## Bulk modulus, density and elastic constant C33 for a set of crystals that contain carbon

For 8 crystals that contain carbon, the bulk modulus, density and elastic constant C33 were calculated with SevenNet-0 using SevenNet 0.13.0. The results are given below.

| crystal | bulk modulus (GPa) | density (g/cm³) | C33 (GPa) |
|---|---|---|---|
| Nb2WCN2 (P3m1) | 268 | 10.19 | 540.1 |
| ZrTiCN (P4/mmm) | 251 | 5.96 | 588.0 |
| Hf2TiC3 (P-3m1) | 247 | 10.32 | 383.1 |
| Mn6GeSnC2 (P4/mmm) | 208 | 7.93 | 310.6 |
| TiNbC (P3m1) | 169 | 6.17 | 263.1 |
| ScGaCuC2 (P-4m2) | 147 | 5.02 | 239.6 |
| Sc2Al2GeC2 (R3m) | 105 | 3.50 | 214.8 |
| Mg6Cd2CN (P4/mmm) | 67 | 3.76 | 99.3 |

ZrTiCN shows the highest elastic constant C33, 588.0 GPa, while Mg6Cd2CN shows the lowest elastic constant C33, 99.3 GPa. As a rule, though with exceptions, the crystals with a higher bulk modulus also have a higher elastic constant C33. Nb2WCN2 and ZrTiCN run against this tendency: Nb2WCN2 has the higher bulk modulus (268 GPa against 251 GPa), yet its elastic constant C33 is lower (540.1 GPa against 588.0 GPa). ZrTiCN and Hf2TiC3 have nearly the same bulk modulus (251 GPa and 247 GPa), but their elastic constant C33 differs clearly: 588.0 GPa against 383.1 GPa.